## Calculated work function and mean nearest-neighbour distance of films with (100) faces

Listed below are the work function and mean nearest-neighbour distance of 13 films with (100) faces. All values were obtained from PBEsol calculations in GPAW 26.7.0.

```
crystal          crystal structure                     film  work function (eV)  mean nearest-neighbour distance (Å)
Al2CuAu(100)                P2_1/m                    6.2 Å                4.41                                2.497
SrAl4(100)                  I4/mmm                   13.2 Å                3.69                                2.783
TaAsP(100)                       –  12 Å, As at the surface                4.70                                2.543
ZrGe(100)                NiAs type                    3.8 Å                4.39                                2.647
MnCoGe2(100)                  C2/m                    5.5 Å                4.31                                2.408
LaAl3Au(100)                  I4mm                    6.5 Å                3.97                                2.695
Ti2SiC(100)                   Imm2                    4.4 Å                4.29                                2.099
TaW(100)                         –  10 Å, Ta at the surface                4.11                                2.693
TiNbGe2(100)                  Cmmm                    7.2 Å                4.11                                2.609
MnAlGe(100)                 P4/nmm                    9.6 Å                4.64                                2.477
Hf4ZnAu(100)                  C2/m                   17.0 Å                4.11                                2.874
Zr2TiCoSi4(100)                  –   7 Å, Co at the surface                4.19                                2.442
In(100)                     I4/mmm                   15.4 Å                3.95                                3.191
```

A larger mean nearest-neighbour distance is mostly accompanied by a smaller work function in this table. Although the mean nearest-neighbour distance of TaAsP(100) (2.543 Å) is larger than that of Ti2SiC(100) (2.099 Å), the work function of TaAsP(100) (4.70 eV) is larger than that of Ti2SiC(100) (4.29 eV).